### Table of Debye temperature and bulk modulus for crystals of space group Pm

Here are 8 crystals of space group Pm. The columns show Debye temperature and bulk modulus. These are calculated values. The method is PET-OMat-S, and the program is UPET. The mean atomic mass is known from the formula alone. The calculations do not produce it.

```
crystal	mean atomic mass (u)	elastic Debye temperature (K)	bulk modulus (GPa)
Hf3W3Mo2N8	86.9	565.73	318
B4PN3	14.5	1440.15	272
FeCoNi8PdPt	73.8	411.04	183
HfTi7Si8	46.1	569.29	145
Zr2TiPdSi4	56.1	391.80	136
AlGaAsN	46.4	398.94	74
Al3Ga2In3As6P2	67.3	313.96	61
In2AsP	83.9	260.82	53
```

Compare the bulk modulus with the Debye temperature. Crystals with a higher bulk modulus mostly have a higher Debye temperature too. This is a tendency, not a rule. Hf3W3Mo2N8 and B4PN3 break this trend. Hf3W3Mo2N8 has the higher bulk modulus of the two, 318 GPa against 272 GPa. Yet its Debye temperature is lower: 565.73 K against 1440.15 K. Group the crystals by whether they contain arsenic. The 3 that do average 63 GPa in bulk modulus. The others average 211 GPa.